Films with (110) faces: surface energy and mean nearest-neighbour distance

For 14 films with (110) faces, surface energy and mean nearest-neighbour distance were calculated with SevenNet-l3i5 using SevenNet. The results are given below.

```
crystal       crystal structure    film  surface energy (J/m²)  mean nearest-neighbour distance (Å)
PbTe(110)             rock salt  13.7 Å                  0.257                                 3.11
PbSe(110)             rock salt  10.9 Å                  0.380                                 2.98
WMo2(110)                I4/mmm   8.9 Å                  2.892                                 2.68
HgSe(110)           zinc blende   8.9 Å                  0.120                                 2.63
NiRu(110)                P4/mmm   5.4 Å                  2.344                                 2.59
CoCuPt2(110)               Pmmm   4.3 Å                  1.713                                 2.52
Ni3Cu2(110)              I4/mmm   5.2 Å                  1.808                                 2.46
AlFe3(110)                Fm-3m   8.1 Å                  1.486                                 2.45
LiCl(110)             rock salt   7.2 Å                  0.276                                 2.38
CoNiSi4(110)           I4_1/amd   7.6 Å                  1.362                                 2.32
BAs(110)            zinc blende   8.5 Å                  1.027                                 2.04
ZnO(110)            zinc blende   9.8 Å                  0.886                                 1.95
Ca3BN3(110)              P4/mmm  10.1 Å                  0.527                                 1.90
ZrSiO4(110)               F-43m   5.8 Å                  1.300                                 1.69
```

The largest mean nearest-neighbour distance in the table belongs to PbTe(110) (3.11 Å), the smallest to ZrSiO4(110) (1.69 Å). Mean nearest-neighbour distance and surface energy show no consistent connection in these data. Similar mean nearest-neighbour distance does not imply similar surface energy: WMo2(110) (2.68 Å, 2.892 J/m²) and HgSe(110) (2.63 Å, 0.120 J/m²) are an example.